### Volume per atom, transverse speed of sound and shear modulus of crystals that contain boron

This table gives calculated volume per atom, transverse speed of sound and shear modulus for 10 crystals that contain boron. The calculations used PET-MAD-S 1.6 and were run in UPET. No calculation was needed for the mean atomic mass. It is fixed by each formula.

```json
[
  {"crystal": "AlGaW2B2", "structure": "C2/m", "volume per atom (Å³)": 11.49, "transverse speed of sound (km/s)": 3.624, "shear modulus (GPa)": 153.7, "mean atomic mass (u)": 81.0},
  {"crystal": "TiNbB2", "structure": "P4/mmm", "volume per atom (Å³)": 12.02, "transverse speed of sound (km/s)": 4.778, "shear modulus (GPa)": 128.0, "mean atomic mass (u)": 40.6},
  {"crystal": "B8Sb3As2P3", "structure": "P3m1", "volume per atom (Å³)": 14.56, "transverse speed of sound (km/s)": 4.684, "shear modulus (GPa)": 108.6, "mean atomic mass (u)": 43.4},
  {"crystal": "YB6", "structure": "Pm-3m", "volume per atom (Å³)": 9.62, "transverse speed of sound (km/s)": 5.013, "shear modulus (GPa)": 95.3, "mean atomic mass (u)": 22.0},
  {"crystal": "In5BN6", "structure": "P31m", "volume per atom (Å³)": 13.39, "transverse speed of sound (km/s)": 3.215, "shear modulus (GPa)": 71.4, "mean atomic mass (u)": 55.7},
  {"crystal": "TiNbB", "structure": "P3m1", "volume per atom (Å³)": 14.35, "transverse speed of sound (km/s)": 3.217, "shear modulus (GPa)": 60.5, "mean atomic mass (u)": 50.5},
  {"crystal": "Ga4B2Sb5P", "structure": "P1", "volume per atom (Å³)": 23.15, "transverse speed of sound (km/s)": 2.872, "shear modulus (GPa)": 46.4, "mean atomic mass (u)": 78.4},
  {"crystal": "In2MoB2", "structure": "Imm2", "volume per atom (Å³)": 15.57, "transverse speed of sound (km/s)": 2.441, "shear modulus (GPa)": 44.1, "mean atomic mass (u)": 69.4},
  {"crystal": "Y2GaBSb4", "structure": "Pm", "volume per atom (Å³)": 27.30, "transverse speed of sound (km/s)": 2.452, "shear modulus (GPa)": 34.1, "mean atomic mass (u)": 93.2},
  {"crystal": "Mg6AlB3S12", "structure": "Pm", "volume per atom (Å³)": 18.98, "transverse speed of sound (km/s)": 3.484, "shear modulus (GPa)": 28.5, "mean atomic mass (u)": 26.8}
]
```

Where the transverse speed of sound is higher, the volume per atom is usually smaller. B8Sb3As2P3 and In5BN6 are an exception. B8Sb3As2P3 has a higher transverse speed of sound than In5BN6 (4.684 km/s and 3.215 km/s), but a larger volume per atom (14.56 Å³ and 13.39 Å³). Ga4B2Sb5P and In2MoB2 are another exception. Ga4B2Sb5P has the higher transverse speed of sound (2.872 km/s against 2.441 km/s), yet its volume per atom is larger than that of In2MoB2: 23.15 Å³ against 15.57 Å³.